Density, Fermi velocity, maximum atomic spin moment and density of states near the Fermi level for a set of crystals that contain vanadium

The table lists density, Fermi velocity, maximum atomic spin moment and density of states near the Fermi level for 7 crystals that contain vanadium. All values were calculated with r2SCAN in the unnamed plane-wave code.

| crystal | structure | density (g/cm³) | mean Fermi velocity (×10⁵ m/s) | max. spin moment of an atom (μB) | DOS within 0.2 eV of the Fermi level (states/eV per atom) |
|---|---|---|---|---|---|
| VRuGe2 | Heusler | 8.679 | 6.4 | 2.200 | 0.30 |
| LiVS2 | P-3m1 | 3.177 | 1.1 | 1.741 | 0.33 |
| MgVN2 | P3m1 | 4.147 | 1.2 | 0.893 | 0.34 |
| VAl2Ge | P4/mmm | 4.980 | 4.7 | 1.493 | 0.51 |
| VCd3 | I4/mmm | 8.117 | 4.1 | 2.804 | 0.59 |
| VCuS2 | P-3m1 | 4.871 | 1.6 | 1.815 | 0.66 |
| VAl2 | I4/mmm | 3.970 | 3.4 | 0.757 | 0.67 |

As a rule, the entries with a larger maximum atomic spin moment are also those with a higher density. The trend does not hold for LiVS2 and MgVN2. Although the maximum atomic spin moment of LiVS2 is larger (1.741 μB versus 0.893 μB), its density is lower (3.177 g/cm³ versus 4.147 g/cm³). VCd3 and VAl2 mark the two ends of the range in maximum atomic spin moment, with 2.804 μB and 0.757 μB.